Sheets that contain gallium: ionisation energy and band gap

The table lists the ionisation energy and band gap of 6 sheets that contain gallium. All values were calculated with r2SCAN in VASP 6.6.1. Structures were relaxed beforehand with r2SCAN+D3(BJ).

```
crystal,form,ionisation energy (eV),band gap (eV)
Ga4TeSe3,2 layers,5.40,1.70
Ga2NiS4,2 layers,4.85,1.12
GaSe,single layer,5.52,2.06
Ga2SeS,single layer,6.23,2.70
GaIn2Se3,2 layers,5.83,1.63
GaIn5Te3Se3,single layer,5.84,1.90
```

The highest ionisation energy here is 6.23 eV, for Ga2SeS. The lowest is 4.85 eV, for Ga2NiS4. The ionisation energy and the band gap tend to rise together. Some crystals do not follow this. GaIn2Se3 has a higher ionisation energy than Ga4TeSe3, at 5.83 eV against 5.40 eV. Yet its band gap is smaller, at 1.63 eV against 1.70 eV.